Calculated heat capacity at 300 K and c-axis product of resistivity and mean free path of crystals of two elements

Below are 12 crystals of two elements. For each one, VASP calculations at the PBEsol level give the heat capacity at 300 K and c-axis product of resistivity and mean free path shown.

| crystal | structure | isobaric heat capacity at 300 K (J/(K·mol of atoms)) | c-axis product of resistivity and mean free path (×10⁻¹⁶ Ω m²) |
|---|---|---|---|
| TiN | rock salt | 18.71 | 6.023 |
| YCu5 | P6/mmm | 24.51 | 6.309 |
| Ti2N | rutile | 19.51 | 7.433 |
| TaMo | P4/nmm | 24.11 | 7.835 |
| Ni4Mo | I4/m | 24.00 | 8.421 |
| Mg5Cd | P-62m | 24.70 | 9.123 |
| OsO2 | rutile | 18.21 | 15.879 |
| Ta2Si | I4/mcm | 22.89 | 16.125 |
| In3Pd2 | P-3m1 | 25.08 | 19.022 |
| V2C | CdI2 type | 18.55 | 21.561 |
| TaAl3 | I4/mmm | 22.32 | 40.473 |
| CaSi2 | CdI2 type | 22.52 | 46.572 |

In this table the c-axis product of resistivity and mean free path does not follow the heat capacity at 300 K in any clear way. The c-axis product of resistivity and mean free path is largest for CaSi2, at 46.572 ×10⁻¹⁶ Ω m², and smallest for TiN, at 6.023 ×10⁻¹⁶ Ω m².